Table of maximum atomic spin moment, density and lattice parameter a for crystals of space group R3c

Calculations with r2SCAN in GPAW gave the maximum atomic spin moment, density and lattice parameter a of 7 crystals of space group R3c shown in the table.

\begin{tabular}{lrrr}
\hline
crystal & max. spin moment of an atom (μB) & density (g/cm³) & a (Å) \\
\hline
AlFeO3 & 4.09 & 4.64 & 4.9466 \\
TiAlO3 & 0.81 & 4.27 & 4.9806 \\
VCrO3 & 2.80 & 5.01 & 5.0388 \\
VFeO3 & 3.89 & 5.08 & 5.0636 \\
MnGeO3 & 4.44 & 5.87 & 5.1519 \\
TiMnO3 & 4.33 & 4.66 & 5.1881 \\
InFeO3 & 4.10 & 6.33 & 5.3065 \\
\hline
\end{tabular}

Among the crystals listed, density is highest for InFeO3 and lowest for TiAlO3, with 6.33 g/cm³ and 4.27 g/cm³ respectively. A larger lattice parameter a mostly goes with a higher density. TiMnO3 and VFeO3 do not follow this tendency. The lattice parameter a of TiMnO3 is larger (5.1881 Å vs. 5.0636 Å), yet its density is lower than that of VFeO3 (4.66 g/cm³ vs. 5.08 g/cm³).